**Comparing bulk modulus, volume per atom and density across crystals of space group Cmmm**

We used the unnamed code with r2SCAN to calculate the bulk modulus, volume per atom and density of 10 crystals of space group Cmmm. The table shows what came out.

| crystal | bulk modulus (GPa) | volume per atom (Å³) | density (g/cm³) |
|---|---|---|---|
| Ta3VC4 | 324.04 | 10.640 | 12.5 |
| GeSnO4 | 229.75 | 10.668 | 6.6 |
| ZnCd2Co6Si3 | 183.26 | 11.870 | 8.5 |
| WMoSi4 | 226.47 | 13.390 | 8.1 |
| NbAl6W | 147.89 | 15.279 | 6.0 |
| TiMo | 183.59 | 15.810 | 7.6 |
| TiNbMo2 | 202.32 | 16.242 | 8.5 |
| ZrTa | 136.25 | 20.081 | 11.3 |
| MgIn2Sn | 46.25 | 24.912 | 6.2 |
| Cs2Rb3KBr6 | 16.60 | 36.509 | 3.9 |

Looking at the volume per atom, the two ends are Cs2Rb3KBr6 (36.509 Å³) and Ta3VC4 (10.640 Å³). Crystals with a larger volume per atom mostly have a lower bulk modulus. TiNbMo2 and ZnCd2Co6Si3 depart from this pattern. The volume per atom is larger for TiNbMo2 (16.242 Å³) than for ZnCd2Co6Si3 (11.870 Å³), yet the bulk modulus of TiNbMo2, at 202.32 GPa, is higher than the 183.26 GPa found for ZnCd2Co6Si3.